**Computed defect formation energy and maximum atomic spin moment of point defects in crystals that contain fluorine**

The table below lists the defect formation energy and maximum atomic spin moment of 20 point defects in crystals that contain fluorine, all calculated with PBE in the unnamed code.

```
crystal	crystal structure	defect	defect formation energy (eV)	max. spin moment of an atom (μB)
NaFeF3	Cmcm	H interstitial, cell of 31 atoms	1.540	3.356
NaCo5O3F5	Cm	H interstitial, cell of 29 atoms	-0.097	2.447
RbBe2BO3F2	R32	B vacancy, cell of 35 atoms	11.440	0.643
GaF3	R-3c	Ga vacancy, cell of 31 atoms	13.710	0.485
Rb2IrF6	P-3m1	F vacancy, cell of 26 atoms	3.834	0.406
BaLiF3	cubic perovskite	F interstitial, cell of 41 atoms	1.297	0.376
ZnCdCu2F8	Cccm	Cu vacancy (site 2 of 2), cell of 23 atoms	3.821	0.363
Li2TiF6	P4_2/mnm	F vacancy (site 2 of 2), cell of 35 atoms	4.874	0.306
ZnF2	P4_2/mnm	Zn vacancy, cell of 23 atoms	0.790	0.182
Ca3PbF8	P4/mmm	F interstitial, cell of 25 atoms	-0.316	0.173
Cs2Tl2Cl3F3	R3m	Cl vacancy, cell of 29 atoms	1.539	0.149
AgHF2	R-3m	F vacancy, cell of 51 atoms	3.736	0.066
NaSb3F10	P6_3	Cu interstitial, cell of 29 atoms	2.718	0.059
CaClF	P6_3/mmc	F vacancy, cell of 23 atoms	6.336	0.054
BeF2	P3_121	F vacancy, cell of 26 atoms	2.174	0.049
CaF2	fluorite	F vacancy, cell of 23 atoms	0.675	0.031
SrCa2F6	I4/mmm	F vacancy (10-fold site), cell of 35 atoms	6.498	0.027
MgF2	rutile	F vacancy, cell of 23 atoms	1.464	0.021
Ba3CaCl4F4	I4mm	Cl vacancy (13-fold site), cell of 23 atoms	4.398	0.020
LiF	rock salt	F vacancy, cell of 53 atoms	1.036	0.017
```

The defect formation energy is highest for the Ga vacancy in GaF3 and lowest for the F interstitial in Ca3PbF8, with values of 13.710 eV and -0.316 eV respectively. The maximum atomic spin moment and the defect formation energy appear to be unrelated for the crystals considered here.

Only neutral defects are treated, and the energies assume that atoms are exchanged with the pure elements.